Change in volume per atom, density of states near the Fermi level and distance to the site's neighbours for a set of point defects in crystals that contain ruthenium

The table below lists the change in volume per atom, density of states near the Fermi level and distance to the site's neighbours of 8 point defects in crystals that contain ruthenium, calculated with r2SCAN in VASP 6.6.1.

| crystal | crystal structure | defect | change in volume (%) | DOS within 0.4 eV of the Fermi level (states/eV per atom) | mean distance to neighbours (Å) |
|---|---|---|---|---|---|
| Ru3Mo | P6_3/mmc | 16.7% V | -0.6 | 1.01 | 2.688 |
| Ir5Ru3 | Amm2 | 8.33% Cu | -0.3 | 0.96 | 2.709 |
| RhRu7 | P-6m2 | 14.3% Mn | -2.5 | 0.93 | 2.606 |
| Al4RuMo | Cmmm | Si-doped, cell of 36 atoms | -0.4 | 0.78 | 2.827 |
| Ti2TaNbRu4 | P4/mmm | 12.5% Hf | 0.9 | 0.74 | 2.739 |
| BaRuO3 | P6_3/mmc | Sb-doped, cell of 30 atoms | 2.3 | 0.60 | 1.991 |
| IrRuO4 | Cmmm | Nb-doped, cell of 24 atoms | 1.6 | 0.47 | 1.982 |
| Sr2ZrRuO6 | I4/m | 8.33% F | 1.2 | 0.20 | 2.154 |

Of all entries, Ru3Mo with 16.7% V has the highest density of states near the Fermi level at 1.01 states/eV per atom, while Sr2ZrRuO6 with 8.33% F has the lowest at 0.20 states/eV per atom. Change in volume per atom and density of states near the Fermi level tend to move in opposite directions here, with some exceptions. Against the tendency, Sb-doped BaRuO3 shows a larger change in volume per atom than Sr2ZrRuO6 with 8.33% F (2.3 % vs. 1.2 %), while its density of states near the Fermi level is higher (0.60 states/eV per atom vs. 0.20 states/eV per atom). Averaged over the 3 crystals that contain oxygen, the density of states near the Fermi level is 0.42 states/eV per atom, against 0.88 states/eV per atom for the rest.